**Fermi velocity, density of states near the Fermi level and volume per atom of crystals of space group I4/mmm**

Here we look at 7 crystals of space group I4/mmm. Their Fermi velocity, density of states near the Fermi level and volume per atom were calculated with optB88-vdW in SIESTA 5.4.2 and are given in the table.

```
crystal  mean Fermi velocity (×10⁵ m/s)  DOS within 0.2 eV of the Fermi level (states/eV per atom)  volume per atom (Å³)
TaAl2Ni                             2.5                                                        0.9                15.001
ZrH2                                4.2                                                        0.2                 9.227
VSi2                                4.9                                                        0.4                13.138
NbSi2                               6.6                                                        0.3                15.204
TaSi2                               7.5                                                        0.3                15.069
PdSn2                               7.8                                                        0.5                23.210
In                                 13.8                                                        0.5                28.157
```

The Fermi velocity and the volume per atom mostly rise together here. The tendency does not hold everywhere. Compare ZrH2 and TaAl2Ni: the Fermi velocity is 4.2 ×10⁵ m/s for ZrH2 and 2.5 ×10⁵ m/s for TaAl2Ni, while the volume per atom is 9.227 Å³ for ZrH2 and 15.001 Å³ for TaAl2Ni, so the volume per atom of ZrH2 is smaller.